## Results for crystals that contain nitrogen: elastic constant C11, minimum optical phonon frequency and shear modulus

The table lists the elastic constant C11, minimum optical phonon frequency and shear modulus of 15 crystals that contain nitrogen, which we calculate with PBE in CP2K.

| crystal | structure | C11 (GPa) | min. optical phonon at Γ (cm⁻¹) | shear modulus (GPa) |
|---|---|---|---|---|
| KLiPbN2 | P-4m2 | 90.28 | 69.40 | 18.1 |
| YGaN2 | R3m | 176.11 | 105.05 | 29.4 |
| ScGaAsN | P3m1 | 168.18 | 135.02 | 37.9 |
| YGaN2 | P3m1 | 176.12 | 138.58 | 38.2 |
| HgSiPN | P3m1 | 138.57 | 66.35 | 42.2 |
| Al2GaP2N | P3m1 | 158.38 | 126.56 | 51.1 |
| AlGaPN | P3m1 | 190.74 | 133.12 | 61.4 |
| ScAlN2 | P3m1 | 259.58 | 205.34 | 65.4 |
| YInN2 | R-3m | 302.27 | 102.69 | 77.3 |
| Sc3InN | Pm-3m | 205.60 | 147.35 | 80.1 |
| GaN | wurtzite | 319.86 | 171.60 | 102.8 |
| Hf3InN4 | Pm-3m | 442.03 | 118.15 | 110.9 |
| ScBN2 | P4/mmm | 434.48 | −739.08 | 126.1 |
| HfMoN2 | P-6m2 | 511.84 | 147.97 | 180.5 |
| NbMoN2 | P-6m2 | 582.20 | 177.99 | 187.9 |

The shear modulus spans from 18.1 GPa for KLiPbN2 to 187.9 GPa for NbMoN2. Sorting by shear modulus, we find that the elastic constant C11 mostly rises along with it. A comparison of HgSiPN and YGaN2 (R3m) runs against this tendency. HgSiPN has the higher shear modulus of the two (42.2 GPa against 29.4 GPa), while its elastic constant C11 (138.57 GPa) is lower than that of YGaN2 (R3m) (176.11 GPa). A negative value in the frequency column marks an imaginary mode. Where such a mode appears, the structure does not remain stable in this form.